This brief covers 10 films with (001) faces. For each, it gives surface energy and work function. The values come from PBE calculations run in Quantum ESPRESSO.

| crystal | crystal structure | film | surface energy (J/m²) | work function (eV) |
|---|---|---|---|---|
| W(001) | bcc | 14.3 Å | 4.03 | 4.2 |
| Mo(001) | bcc | 6.3 Å | 3.21 | 3.8 |
| Fe(001) | bcc | 11.3 Å | 2.47 | 3.9 |
| ReP3(001) | Pnma | 7.8 Å | 1.90 | 4.8 |
| NiPd(001) | Pmmn | 16.2 Å | 1.59 | 4.6 |
| LaNiBN(001) | P4/nmm | 7.5 Å | 0.83 | 2.1 |
| LiAg(001) | I4_1/amd | 4.5 Å | 0.71 | 3.3 |
| Mg2Zn(001) | C2/c | 10.0 Å | 0.56 | 3.8 |
| CdO(001) | rock salt | 16.7 Å | 0.55 | 5.0 |
| In(001) | I4/mmm | 13.7 Å | 0.35 | 3.9 |

There is no clear pattern between the work function and the surface energy in this data. The work function spans from 2.1 eV for LaNiBN(001) to 5.0 eV for CdO(001).